**Calculated values for crystals of space group R-3m that contain silicon: elastic constant C44, transverse speed of sound and minimum optical phonon frequency**

Each of the 7 crystals of space group R-3m that contain silicon in the table has been treated with PET-OMat-S in UPET, and the elastic constant C44, transverse speed of sound and minimum optical phonon frequency given there are the results of these calculations.

| crystal | C44 (GPa) | transverse speed of sound (km/s) | min. optical phonon at Γ (cm⁻¹) |
|---|---|---|---|
| NiPtSi4 | 19.22 | 1.704 | 55 |
| Hf2NiRuSi2 | 63.57 | 2.201 | 108 |
| Ni2PtSi4 | 72.99 | 2.849 | 69 |
| HfNiSi4 | 75.96 | 3.230 | 111 |
| ZrNiSi4 | 75.47 | 3.713 | 126 |
| Cr6GaSi | 88.17 | 3.751 | 153 |
| TiNiSi4 | 88.76 | 3.957 | 159 |

At the upper end of the transverse speed of sound values stands TiNiSi4 with 3.957 km/s. The lower end is held by NiPtSi4, with 1.704 km/s. Where the transverse speed of sound is higher, the minimum optical phonon frequency is usually higher too. The tendency is not without exceptions. Thus Ni2PtSi4 has a higher transverse speed of sound than Hf2NiRuSi2 (2.849 km/s against 2.201 km/s), yet its minimum optical phonon frequency is lower: 69 cm⁻¹ compared with 108 cm⁻¹.